## Crystals that contain silver and their density of states near the Fermi level and formation energy

For 10 crystals that contain silver, we calculated the density of states near the Fermi level and formation energy with PBEsol, running VASP. Here is what came out. The mean atomic mass is not a calculated result. It follows directly from the formula.

```
crystal     structure  DOS within 0.2 eV of the Fermi level (states/eV per atom)  mean atomic mass (u)  formation energy (eV/atom)
Rb2AgPdF6       Fm-3m                                                       0.37                  49.9                     -1.9040
Li4Ag2PbBi        R3m                                                       0.20                  82.5                     -0.3390
ZrAg        CsCl type                                                       1.50                  99.5                     -0.0011
MgZnAgSn        F-43m                                                       0.46                  79.1                      0.0011
Ag4Pt            Immm                                                       0.33                 125.3                      0.0090
In4Ag            C2/m                                                       0.40                 113.4                      0.0166
TiCu2AgW         I4mm                                                       0.86                  93.3                      0.2098
Ni3Ag4Ir          R3m                                                       1.08                 100.0                      0.2564
Ta5Ag3           C2/m                                                       0.85                 153.5                      0.3738
AgRu             R-3m                                                       1.29                 104.5                      0.5571
```

Of the crystals in the table, AgRu has the highest formation energy, at 0.5571 eV/atom, and Rb2AgPdF6 the lowest, at -1.9040 eV/atom. On the whole, the formation energy follows the mean atomic mass upward, although some crystals may not fit the trend. A case that breaks the pattern is Ag4Pt next to Ni3Ag4Ir. Its mean atomic mass is higher, 125.3 u compared with 100.0 u, and still its formation energy is lower, 0.0090 eV/atom compared with 0.2564 eV/atom. These calculations don't settle whether each crystal can be made. A few of them exist only on paper so far.